The ionisation energy, minimum direct gap and electron affinity of 9 films with (110) faces were computed at the PBEsol+D3(BJ) level with GPAW 26.7.0. The table below gives the results. Before these calculations, the structures were relaxed with PBEsol.

\begin{tabular}{lrrrrr}
\hline
crystal & crystal structure & film & ionisation energy (eV) & minimum direct gap (eV) & electron affinity (eV) \\
\hline
Cd2As2SO6(110) & – & 11 Å, S at the surface & 6.7 & 1.9 & 4.9 \\
GaN(110) & zinc blende & 11.1 Å & 5.8 & 1.7 & 4.2 \\
InAs(110) & zinc blende & 8.6 Å & 4.9 & 0.9 & 3.9 \\
AlAgS2(110) & I-42d & 4.0 Å & 6.3 & 3.0 & 3.7 \\
LiInSe2(110) & I-42d & 4.2 Å & 5.8 & 2.6 & 3.4 \\
AlN(110) & zinc blende & 6.2 Å & 5.8 & 2.7 & 3.3 \\
BeTe(110) & – & 12 Å, Te at the surface & 5.4 & 3.4 & 2.1 \\
Na4H3F(110) & P4/mmm & 7.1 Å & 4.2 & 3.5 & 0.8 \\
Na2HF(110) & P4/mmm & 4.7 Å & 4.6 & 4.2 & 0.7 \\
\hline
\end{tabular}

Across the table, the ionisation energy ranged from 4.2 eV for Na4H3F(110) to 6.7 eV for Cd2As2SO6(110). The electron affinity mostly rose with the ionisation energy across the table. AlN(110) and InAs(110) went against this tendency. AlN(110) had the higher ionisation energy (5.8 eV against 4.9 eV), yet its electron affinity (3.3 eV) was smaller than that of InAs(110) (3.9 eV). AlAgS2(110) and GaN(110) formed a further exception. AlAgS2(110) had the higher ionisation energy (6.3 eV against 5.8 eV), yet its electron affinity was smaller (3.7 eV against 4.2 eV).